**Calculated maximum atomic spin moment and degree of spin polarisation near the Fermi level for crystals that contain selenium**

This table collects calculated maximum atomic spin moment and degree of spin polarisation near the Fermi level for 7 crystals that contain selenium, obtained with PBE in GPAW. The crystal structures had been relaxed with PBE+D3(BJ) before these calculations. The mean atomic mass is taken from the formula, so it is not an output of the calculations.

```
crystal    structure  max. spin moment of an atom (μB)  degree of spin polarisation (%)  mean atomic mass (u)
TiReSe4        P-6m2                               0.2                             11.8                    92
VReSe4         P-6m2                               0.4                              7.5                    92
NbVSe2S2       P-6m2                               0.7                             28.4                    61
VSbSe4          P2/m                               0.9                             43.5                    81
VSn2Se4S2       C2/m                               1.1                             58.7                    74
HfVSe4          P2/m                               1.2                             70.1                    91
VPtSe3S         P3m1                               1.3                             76.5                    86
```

The largest maximum atomic spin moment belongs to VPtSe3S, at 1.3 μB, while TiReSe4 has the smallest, at 0.2 μB. The degree of spin polarisation near the Fermi level and the maximum atomic spin moment tend to rise together: a higher degree of spin polarisation near the Fermi level usually goes with a larger maximum atomic spin moment.

The tendency does not hold for TiReSe4 and VReSe4. Although the degree of spin polarisation near the Fermi level of TiReSe4 is higher (11.8 % against 7.5 %), its maximum atomic spin moment is smaller (0.2 μB against 0.4 μB). The 3 crystals that contain sulfur have a mean maximum atomic spin moment of 1.0 μB, while the others have one of 0.7 μB.

Calculations of this kind cannot tell whether every crystal in this list can actually be made. Some are known only on paper.